For 6 crystals of space group Pmn2_1, we calculated the volume per atom, lattice parameter b, density and band gap with PBEsol+D3 as implemented in GPAW 26.7.0.

| crystal | volume per atom (Å³) | b (Å) | density (g/cm³) | band gap (eV) |
|---|---|---|---|---|
| GaAlP2 | 20.283 | 7.71 | 3.247 | 1.5 |
| GaAlAs2 | 22.629 | 8.00 | 4.523 | 1.2 |
| GaAlN2 | 11.060 | 6.31 | 4.681 | 2.6 |
| GaAlSb2 | 28.436 | 8.65 | 4.967 | 0.8 |
| InAlN2 | 12.595 | 5.82 | 5.597 | 1.1 |
| GaInN2 | 13.342 | 5.87 | 6.614 | 0.4 |

- A larger volume per atom generally goes with a larger lattice parameter b, although not in every case.
- A departure from this pattern appears for InAlN2 and GaAlN2. The volume per atom is larger for InAlN2 (12.595 Å³) than for GaAlN2 (11.060 Å³), yet the lattice parameter b is smaller for InAlN2 (5.82 Å) than for GaAlN2 (6.31 Å).
- A mean lattice parameter b of 6.00 Å is found for the 3 crystals that contain nitrogen, while the other crystals average 8.12 Å.